Results for band gaps of crystals that contain indium

The following table gives the calculated band gaps of 16 crystals that contain indium. The calculations were carried out with LDA in PySCF. The structures used here had previously been relaxed with r2SCAN+D3(BJ). The mean atomic mass given in the table is not a result of the calculations but follows directly from the formula.

| crystal | structure | mean atomic mass (u) | band gap (eV) |
|---|---|---|---|
| InTe | P-6m2 | 121 | 0.159 |
| InSe | C2/m | 97 | 0.828 |
| InSe | P-6m2 | 97 | 0.162 |
| InSbSe3 | R3m | 95 | 0.420 |
| AlIn3Se4 | P1 | 86 | 1.050 |
| AlInSe2 | Cm | 75 | 1.414 |
| InS | P-6m2 | 73 | 0.545 |
| InS | P6_3/mmc | 73 | 0.572 |
| InS | rock salt | 73 | 0.000 |
| InS | C2/m | 73 | 0.956 |
| Al3InSe4 | P1 | 64 | 1.216 |
| ScInS3 | P3m1 | 51 | 1.416 |
| InB2SbN2 | P3m1 | 48 | 0.000 |
| InB2PN2 | P3m1 | 33 | 0.000 |
| InB7P8 | Pmm2 | 27 | 0.000 |
| InB5N6 | P-62m | 21 | 2.229 |

In the series InS (P-6m2) 0.545 eV, InSe (P-6m2) 0.162 eV, InTe 0.159 eV, in which a single element is replaced by the next one down its group, the band gap falls at each step. The values of the band gap are scattered without apparent order when they are set against the mean atomic mass. Averaged over the 3 crystals that contain aluminium, the band gap amounts to 1.227 eV. For the rest of the table the corresponding mean is 0.561 eV.